## Data set: ionisation energy, electron affinity and minimum direct gap of films with (110) faces

Here we report the ionisation energy, electron affinity and minimum direct gap for 12 films with (110) faces, all calculated with PBE using VASP. A prior relaxation with PBEsol provides the crystal structures for these calculations.

\begin{tabular}{lrrrrr}
\hline
crystal & crystal structure & film & ionisation energy (eV) & electron affinity (eV) & minimum direct gap (eV) \\
\hline
InAs(110) & zinc blende & 10.8 Å & 4.83 & 4.16 & 0.671 \\
InN(110) & zinc blende & 5.3 Å & 5.14 & 4.51 & 0.753 \\
InSb(110) & zinc blende & 9.2 Å & 4.54 & 3.80 & 0.829 \\
Sn(110) & diamond & 6.9 Å, H-capped & 4.62 & 3.77 & 0.978 \\
InP(110) & zinc blende & 16.6 Å & 5.17 & 4.13 & 1.038 \\
AlSb(110) & zinc blende & 8.7 Å & 4.85 & 4.16 & 1.216 \\
PbS(110) & rock salt & 8.3 Å & 4.55 & 3.26 & 1.374 \\
MgSiN2(110) & I-42d & 14.7 Å & 5.30 & 2.55 & 2.927 \\
ZnF2(110) & rutile & 10.0 Å & 7.99 & 4.93 & 3.064 \\
ZrO2(110) & I4\_1/amd & 5.7 Å & 6.66 & 2.72 & 3.945 \\
CsCl(110) & rock salt & 12.2 Å & 5.49 & 1.24 & 4.245 \\
SrF2(110) & fluorite & 14.3 Å & 6.45 & 0.92 & 5.528 \\
\hline
\end{tabular}

A larger minimum direct gap generally goes with a higher ionisation energy in this table. PbS(110) and InN(110) run against this tendency: PbS(110) has the larger minimum direct gap (1.374 eV against 0.753 eV), yet its ionisation energy is lower (4.55 eV against 5.14 eV).